# Computed shear modulus, lattice parameter a and Debye temperature: crystals of space group P31m

Using MACE with MACE-MPA-0+D3(BJ), we computed shear modulus, lattice parameter a and Debye temperature for 10 crystals of space group P31m. The values follow. Mean atomic masses come directly from the formulas, not from the calculations.

| crystal | mean atomic mass (u) | shear modulus (GPa) | a (Å) | elastic Debye temperature (K) |
|---|---|---|---|---|
| Si3Ge6SnPb2 | 87.8 | 26.34 | 7.1094 | 242.41 |
| Al3Ga3Sb2As3P | 65.8 | 33.93 | 7.0589 | 315.11 |
| Al3Ga3SbAs3P2 | 58.2 | 35.59 | 6.9346 | 340.13 |
| Al5InP6 | 36.3 | 39.93 | 6.7546 | 450.63 |
| Ga6As5N | 67.2 | 32.32 | 6.6763 | 295.94 |
| B6Sb5N | 57.3 | 46.79 | 6.1335 | 370.02 |
| B6As5N | 37.8 | 83.61 | 5.6437 | 582.13 |
| AlIn2Si3C3N3 | 34.9 | 96.44 | 5.5501 | 644.33 |
| Al2InSi3C3N3 | 27.6 | 114.39 | 5.4561 | 779.05 |
| Al5GaN6 | 24.1 | 107.11 | 5.4055 | 802.35 |

Where the Debye temperature is higher, the shear modulus is usually higher too. An exception: Al5InP6 has the higher Debye temperature (450.63 K against 370.02 K for B6Sb5N) but a lower shear modulus (39.93 GPa against 46.79 GPa). Crystals that contain nitrogen (6 in all) average 80.11 GPa in shear modulus, against 33.95 GPa for the remaining ones.